**Table of distance to the site's neighbours and change in volume per atom for point defects in crystals that contain oxygen**

Calculations with PET-OMat-S in UPET gave distance to the site's neighbours and change in volume per atom for 8 point defects in crystals that contain oxygen. The table collects the results.

| crystal | crystal structure | defect | mean distance to neighbours (Å) | change in volume (%) |
|---|---|---|---|---|
| Rh2O3 | R-3c | 16.7% P | 2.18 | 9.10 |
| LiTaO3 | R3c | Hf-doped, cell of 40 atoms | 2.07 | 1.41 |
| BaNiO2 | Cmcm | Cu-doped, cell of 32 atoms | 1.97 | 0.37 |
| MgZnO2 | R3m | N-doped, +3% biaxial strain in the (0001) plane, cell of 28 atoms | 2.04 | 0.12 |
| NaNiO2 | C2/m | 12.5% N | 1.93 | -0.12 |
| Cu2O | Pn-3m | 12.5% N | 1.81 | -0.52 |
| Mn3O4 | I4_1/amd | 8.33% Zn | 2.02 | -1.24 |
| NaRhO2 | R-3m | 14.3% Mg, −3% biaxial strain in the (0001) plane | 2.19 | -2.10 |

The change in volume per atom ranges from -2.10 % for NaRhO2 with 14.3% Mg to 9.10 % for Rh2O3 with 16.7% P. No clear link between the change in volume per atom and the distance to the site's neighbours appears in these data.